Computed substitution energy, distance to the site's neighbours, density of states near the Fermi level and change in volume per atom for point defects in crystals that contain rhenium

For this sheet I ran PBEsol calculations in VASP 6.6.1 on 9 point defects in crystals that contain rhenium. The table gives the resulting substitution energy, distance to the site's neighbours, density of states near the Fermi level and change in volume per atom.

| crystal | crystal structure | defect | substitution energy (eV) | mean distance to neighbours (Å) | DOS within 0.4 eV of the Fermi level (states/eV per atom) | change in volume (%) |
|---|---|---|---|---|---|---|
| Re2MoO9 | Cmmm | P-doped, cell of 24 atoms | 6.961 | 2.1414 | 0.39 | 5.020 |
| ReB2 | P6_3/mmc | S-doped, cell of 24 atoms | 2.908 | 2.0160 | 0.16 | 3.035 |
| Re3MoTe4S4 | R3m | Cl-doped, cell of 24 atoms | 1.355 | 2.3896 | 0.20 | -0.018 |
| Re2N | P6_3/mmc | F-doped, cell of 24 atoms | 1.334 | 2.3226 | 0.39 | 1.934 |
| Re | hcp | Zn-doped, cell of 36 atoms | 0.930 | 2.7464 | 0.84 | -0.255 |
| Ti2ReB2 | P4/mbm | Cr-doped, cell of 30 atoms | 0.853 | 2.5591 | 0.33 | -0.739 |
| Be4GaRe | F-43m | Li-doped, cell of 48 atoms | 0.662 | 2.5910 | 0.47 | -0.282 |
| AlRe2 | I4/mmm | Ti-doped, cell of 27 atoms | -0.052 | 2.8248 | 0.44 | 0.628 |
| ReSi | P2_13 | Ru-doped, cell of 32 atoms | -0.645 | 2.7121 | 0.59 | -0.247 |

The substitution energy ranges from -0.645 eV for Ru-doped ReSi up to 6.961 eV for P-doped Re2MoO9. The substitution energy and the distance to the site's neighbours tend to move in opposite directions: where the substitution energy is higher, the distance to the site's neighbours is mostly smaller. The tendency does not hold for Zn-doped Re and Li-doped Be4GaRe: although the substitution energy of Zn-doped Re (0.930 eV) is higher than that of Li-doped Be4GaRe (0.662 eV), the distance to the site's neighbours of Zn-doped Re (2.7464 Å) is larger than that of Li-doped Be4GaRe (2.5910 Å).

For these neutral defects, the energies assume that atoms are exchanged with the pure elements.